This section records the surface energy and band gap calculated for 8 films that contain strontium. All values came from PBEsol calculations carried out in FLEUR.

```
crystal         crystal structure    film  surface energy (J/m²)  band gap (eV)
SrF2(111)                fluorite  16.6 Å                  0.384            6.6
SrCaF4(11-20)                R-3m   4.0 Å                  0.492            6.1
SrCaPBr(110)               P4/mmm   6.1 Å                  0.334            0.9
SrCd2As2(0001)              P-3m1  22.0 Å                  0.514            0.2
Sr2CdPt2(100)                Immm   9.1 Å                  0.854            0.0
SrBi3(111)             Cu3Au type  14.4 Å                  0.468            0.0
SrSi2(11-20)            CdI2 type   9.9 Å                  0.738            0.0
Sr3P2(10-10)                P-3m1  17.6 Å                  1.087            0.0
```

The table showed a tendency for the band gap to be smaller in crystals where the surface energy was higher. Compared with SrBi3(111), SrCd2As2(0001) had a higher surface energy, 0.514 J/m² against 0.468 J/m², and yet a larger band gap, 0.2 eV against 0.0 eV, contrary to the tendency.